# Values of density, band gap and volume per atom in a set of crystals with the zinc-blende structure

The table lists the density, band gap and volume per atom of 17 crystals with the zinc-blende structure, calculated with PBE in the unnamed code.

```
crystal  density (g/cm³)  band gap (eV)  volume per atom (Å³)
KI                   2.2           3.90                 63.84
ScBi                 5.5           1.35                 38.26
ReBi                10.9           0.00                 30.16
BeI                  4.1           0.00                 27.56
InF                  4.1           1.92                 27.12
HgS                  7.2           0.00                 26.89
CdS                  4.6           1.04                 26.02
GaGe                 4.8           0.00                 24.45
NiSb                 6.4           0.00                 23.29
WSe                  9.5           0.00                 22.88
BeTe                 5.0           2.03                 22.71
AlP                  2.3           1.63                 20.88
ZnS                  4.0           2.01                 20.16
BAs                  5.1           1.21                 13.90
OsO                 13.7           0.21                 12.47
ZnO                  5.5           0.64                 12.31
LiH                  0.7           4.20                  9.83
```

- Down the group, the band gap values fall without interruption: ZnS 2.01 eV, CdS 1.04 eV, HgS 0.00 eV.
- Crystals with a higher density tend to have a smaller band gap.
- Compared with BeI, ScBi has a higher density (5.5 g/cm³ versus 4.1 g/cm³) and yet a larger band gap (1.35 eV versus 0.00 eV).
- OsO and GaGe likewise deviate from the trend. With 13.7 g/cm³, the density of OsO is higher than the 4.8 g/cm³ of GaGe, but the band gap of OsO is larger: 0.21 eV against 0.00 eV.